## Calculated ionisation energy, mean nearest-neighbour distance and band gap of films that contain sulfur

For 15 films that contain sulfur, ionisation energy, mean nearest-neighbour distance and band gap were computed with the unnamed code at the PBEsol level and are collected below.

| crystal | crystal structure | film | ionisation energy (eV) | mean nearest-neighbour distance (Å) | band gap (eV) |
|---|---|---|---|---|---|
| Zr2SO3(100) | – | 10 Å, S at the surface | 6.58 | 2.1084 | 1.307 |
| Zr3S2O4(100) | – | 8 Å, S at the surface | 6.57 | 2.1225 | 1.323 |
| MgCdS2(11-20) | P3m1 | 12.2 Å | 6.28 | 2.4322 | 2.284 |
| Cd5SeS4(11-20) | R3m | 4.2 Å | 5.91 | 2.4559 | 2.042 |
| SnSeS(110) | – | 8 Å, S at the surface | 5.82 | 2.5573 | 0.672 |
| InAgS2(010) | Pna2_1 | 16.3 Å | 5.72 | 2.4574 | 0.851 |
| Li3PS4(100) | I-42m | 5.5 Å | 5.70 | 2.1399 | 2.672 |
| Lu4S5O(100) | C2 | 19.6 Å | 5.59 | 2.3993 | 2.353 |
| YS2(010) | C2/m | 8.5 Å | 5.03 | 2.4587 | 1.745 |
| Mg2InCuS4(100) | I-42m | 14.0 Å | 5.01 | 2.3592 | 1.056 |
| Bi2SO2(001) | Pnnm | 7.6 Å | 4.97 | 2.2808 | 1.634 |
| PbSnS2(10-10) | R-3m | 4.8 Å | 4.96 | 2.6116 | 0.889 |
| Pb5Te2Se2S(010) | R3m | 6.6 Å | 4.58 | 2.7977 | 0.508 |
| PbS(001) | rock salt | 14.8 Å | 4.29 | 2.8216 | 0.660 |
| CsAg3S2(100) | C2/m | 7.3 Å | 4.11 | 2.5832 | 0.934 |

In general, mean nearest-neighbour distance falls as ionisation energy rises in this set. An exception is SnSeS(110), whose ionisation energy of 5.82 eV exceeds that of Bi2SO2(001) (4.97 eV), yet whose mean nearest-neighbour distance (2.5573 Å) is larger than that of Bi2SO2(001) (2.2808 Å). An additional deviation involves MgCdS2(11-20) and Li3PS4(100). Despite a higher ionisation energy of 6.28 eV against 5.70 eV for Li3PS4(100), MgCdS2(11-20) has a mean nearest-neighbour distance of 2.4322 Å, which is larger than the value of 2.1399 Å for Li3PS4(100). On average, ionisation energy is 4.61 eV for the 3 crystals that contain lead and 5.61 eV for the rest.